Films that contain cadmium: mean nearest-neighbour distance and minimum direct gap

This table gives calculated mean nearest-neighbour distance and minimum direct gap for 14 films that contain cadmium. All values come from PBE calculations that we run in CP2K.

```json
[
  {"crystal": "ZnCdTe2(11-20)", "crystal structure": "P3m1", "film": "4.5 Å", "mean nearest-neighbour distance (Å)": 2.659, "minimum direct gap (eV)": 2.4},
  {"crystal": "CdZnS2(11-20)", "crystal structure": "R3m", "film": "4.0 Å", "mean nearest-neighbour distance (Å)": 2.333, "minimum direct gap (eV)": 2.4},
  {"crystal": "CdGeSnO4(010)", "crystal structure": "–", "film": "10 Å, Ge at the surface", "mean nearest-neighbour distance (Å)": 2.109, "minimum direct gap (eV)": 2.0},
  {"crystal": "Cd2As2O7(110)", "crystal structure": "C2/m", "film": "16.7 Å", "mean nearest-neighbour distance (Å)": 1.823, "minimum direct gap (eV)": 1.8},
  {"crystal": "MgCdO2(110)", "crystal structure": "P4/mmm", "film": "4.6 Å", "mean nearest-neighbour distance (Å)": 2.180, "minimum direct gap (eV)": 1.8},
  {"crystal": "ZnCdTeSe(11-20)", "crystal structure": "R3m", "film": "8.6 Å", "mean nearest-neighbour distance (Å)": 2.554, "minimum direct gap (eV)": 1.5},
  {"crystal": "Cd2TeSe(11-20)", "crystal structure": "P3m1", "film": "9.1 Å", "mean nearest-neighbour distance (Å)": 2.698, "minimum direct gap (eV)": 1.5},
  {"crystal": "CdSe(110)", "crystal structure": "zinc blende", "film": "8.8 Å", "mean nearest-neighbour distance (Å)": 2.644, "minimum direct gap (eV)": 1.4},
  {"crystal": "Cd2AsCl(11-20)", "crystal structure": "P3m1", "film": "6.7 Å", "mean nearest-neighbour distance (Å)": 2.598, "minimum direct gap (eV)": 1.0},
  {"crystal": "Cd2HgTe2Se(100)", "crystal structure": "I-4m2", "film": "9.2 Å", "mean nearest-neighbour distance (Å)": 2.745, "minimum direct gap (eV)": 0.9},
  {"crystal": "AlInCdO4(11-20)", "crystal structure": "R3m", "film": "5.0 Å", "mean nearest-neighbour distance (Å)": 1.961, "minimum direct gap (eV)": 0.9},
  {"crystal": "Cd2PCl(11-20)", "crystal structure": "–", "film": "9 Å, P at the surface", "mean nearest-neighbour distance (Å)": 2.524, "minimum direct gap (eV)": 0.8},
  {"crystal": "Cd4SbPCl2(11-20)", "crystal structure": "–", "film": "9 Å, Sb at the surface", "mean nearest-neighbour distance (Å)": 2.582, "minimum direct gap (eV)": 0.6},
  {"crystal": "Cd2SnO4(010)", "crystal structure": "–", "film": "10 Å, Cd at the surface", "mean nearest-neighbour distance (Å)": 2.136, "minimum direct gap (eV)": 0.5}
]
```

Sorting the crystals by minimum direct gap does not bring the mean nearest-neighbour distance into any clear order. Of all the crystals here, Cd2HgTe2Se(100) shows the largest mean nearest-neighbour distance, at 2.745 Å, while Cd2As2O7(110) shows the smallest mean nearest-neighbour distance, at 1.823 Å.